Calculations with PET-OMAD-S, run in UPET 0.3.1, provide the bulk modulus and formation energy of the 13 crystals that contain phosphorus in the table below.

```
crystal            bulk modulus (GPa)  formation energy (eV/atom)
Li3PSe2S2 (P-42m)                31.5                     -0.8440
Mg2Ge2SbAs2P (C2)                53.3                     -0.1899
GaIn4Sb2P3 (Cm)                  54.3                     -0.1330
Cd2Sn2AsP3 (Cm)                  58.9                     -0.0602
In2AsP (Ima2)                    59.0                     -0.1955
Al2GaIn2P5 (Cm)                  74.5                     -0.3770
Al2Ga2P3N (Cm)                   81.0                     -0.4544
Al3P2N (P3m1)                    99.2                     -0.5853
B5As2P2N (R3m)                  163.2                     -0.1168
TaNbAsP (Imm2)                  179.9                     -0.8693
B2PN (R3m)                      220.0                     -0.3795
Ta3PC2 (R32)                    241.3                     -0.3264
B3P2C6N (P1)                    283.5                      0.1374
```

Across the table, the formation energy and the bulk modulus vary without any evident connection. Splitting the table, we find a mean formation energy of -0.1196 eV/atom for the 3 crystals that contain boron and of -0.4035 eV/atom for all others.